Below are 16 crystals that contain antimony with their volume per atom and Young's modulus. We computed them with PET-OMAD-S, using UPET 0.3.1.

| crystal | structure | volume per atom (Å³) | Young's modulus (GPa) |
|---|---|---|---|
| Pt6BiSb | I4mm | 17.00 | 118 |
| AlIn3SbN3 | Pmm2 | 17.81 | 100 |
| Ta6SnSb | Pm-3 | 18.05 | 204 |
| Al4SbP2N | Pmm2 | 18.75 | 114 |
| Mg3Sb | Cu3Au type | 22.42 | 28 |
| Ga3SbAs2 | Imm2 | 24.50 | 90 |
| Tl2BiSbS4 | C2/m | 25.39 | 57 |
| Al4Sb3As | R3m | 27.52 | 74 |
| GaAlSb2 | I-42d | 28.82 | 71 |
| Al2In4Sb3As3 | Pmm2 | 29.38 | 61 |
| Al3GaInSb5 | Cm | 30.00 | 66 |
| KSb2 | cubic Laves | 30.83 | 45 |
| ZnSnSb2 | I-42d | 30.95 | 53 |
| GaIn4Sb4P | Imm2 | 31.23 | 52 |
| In2SbAs | Pmn2_1 | 31.27 | 55 |
| SrCaSbI | Pmmm | 34.52 | 46 |

Where the volume per atom is larger, the Young's modulus is usually lower. Compare Al3GaInSb5 and Mg3Sb. Al3GaInSb5 has a larger volume per atom (30.00 Å³, against 22.42 Å³ for Mg3Sb), but a higher Young's modulus (66 GPa, against 28 GPa).

In2SbAs and KSb2 break the trend too. The volume per atom is 31.27 Å³ for In2SbAs and 30.83 Å³ for KSb2, so it is larger for In2SbAs. The Young's modulus is 55 GPa for In2SbAs and 45 GPa for KSb2, so In2SbAs's Young's modulus is higher. Of all crystals here, Ta6SnSb has the highest Young's modulus (204 GPa) and Mg3Sb the lowest Young's modulus (28 GPa).